The table lists the density of states near the Fermi level and defect formation energy of 11 point defects in crystals that contain cobalt, calculated with PBE in Quantum ESPRESSO.

| crystal | crystal structure | defect | DOS within 0.4 eV of the Fermi level (states/eV per atom) | defect formation energy (eV) |
|---|---|---|---|---|
| ZrCo2Si2 | Fmmm | Zr vacancy, −1% biaxial strain in the (110) plane, cell of 24 atoms | 0.6 | 4.2 |
| Nb4CoP | P4/mcc | P vacancy, cell of 23 atoms | 1.0 | 3.1 |
| Al8CoCuRu2 | P4/mmm | Ru vacancy (next to 8 Al and 2 Co), cell of 23 atoms | 0.4 | 2.5 |
| YCo3B2 | P6/mmm | Co-on-B antisite, cell of 36 atoms | 0.7 | 2.3 |
| Fe7Co | Im-3m | Fe vacancy (next to 8 Fe), cell of 31 atoms | 0.8 | 2.1 |
| Zr4CoAu | I422 | Zr-on-Co antisite, cell of 24 atoms | 1.3 | 1.4 |
| TiNbCo4 | F-43m | Co-on-Ti antisite, cell of 24 atoms | 1.5 | 1.0 |
| CoSi2 | fluorite | H interstitial, cell of 25 atoms | 0.3 | 0.8 |
| FeCoPd | I4mm | Fe-on-Pd antisite, cell of 27 atoms | 0.9 | 0.2 |
| Mn2Co21B6 | Fm-3m | Mn-on-Co antisite (12-fold site), cell of 29 atoms | 1.2 | 0.0 |
| CoNiSi4 | P4/mmm | Co-on-Ni antisite, cell of 24 atoms | 0.2 | -0.2 |

The Co-on-Ti antisite in TiNbCo4 has the highest density of states near the Fermi level in the table (1.5 states/eV per atom), and the Co-on-Ni antisite in CoNiSi4 the lowest density of states near the Fermi level (0.2 states/eV per atom). No clear relation between defect formation energy and density of states near the Fermi level is apparent in this table. Averaged over the 3 crystals that contain silicon, the density of states near the Fermi level is 0.4 states/eV per atom. For the remaining crystals, the mean is 1.0 states/eV per atom. Defect energies are for neutral defects, with atoms exchanged against the pure elements.